# Longitudinal speed of sound, mean nearest-neighbour distance, Young's modulus and elastic constant C12 for a set of crystals of three elements

This table gives the longitudinal speed of sound, mean nearest-neighbour distance, Young's modulus and elastic constant C12 of 10 crystals of three elements, as obtained from PET-OMAD-S calculations carried out in UPET 0.3.1.

<table>
<tr><th>crystal</th><th>longitudinal speed of sound (km/s)</th><th>mean nearest-neighbour distance (Å)</th><th>Young's modulus (GPa)</th><th>C12 (GPa)</th></tr>
<tr><td>Cd2HgTe3 (P3m1)</td><td>2.930</td><td>2.8149</td><td>32.7</td><td>31.72</td></tr>
<tr><td>In2HgSe4 (I-4)</td><td>2.837</td><td>2.6139</td><td>41.5</td><td>20.45</td></tr>
<tr><td>InCuSe2 (I-42d)</td><td>3.871</td><td>2.4492</td><td>54.0</td><td>51.98</td></tr>
<tr><td>AlIn3As4 (P-4m2)</td><td>4.149</td><td>2.5743</td><td>67.1</td><td>24.74</td></tr>
<tr><td>GaIn2As3 (I-4m2)</td><td>4.112</td><td>2.5553</td><td>71.4</td><td>25.29</td></tr>
<tr><td>AlInS3 (R-3)</td><td>5.772</td><td>2.4262</td><td>94.8</td><td>68.28</td></tr>
<tr><td>AlGaS3 (R3c)</td><td>6.427</td><td>2.3750</td><td>108.6</td><td>73.11</td></tr>
<tr><td>Zr4AlIn (P-6m2)</td><td>4.887</td><td>2.8662</td><td>119.4</td><td>92.91</td></tr>
<tr><td>CaNbO3 (cubic perovskite)</td><td>7.589</td><td>2.1569</td><td>168.5</td><td>92.03</td></tr>
<tr><td>MgNiO3 (R-3)</td><td>7.917</td><td>1.8889</td><td>228.9</td><td>133.32</td></tr>
</table>

In most cases, a higher Young's modulus goes together with a higher elastic constant C12. The trend does not hold for AlIn3As4 and Cd2HgTe3. Although AlIn3As4 has the higher Young's modulus of the two (67.1 GPa against 32.7 GPa), its elastic constant C12 is lower than that of Cd2HgTe3 (24.74 GPa against 31.72 GPa).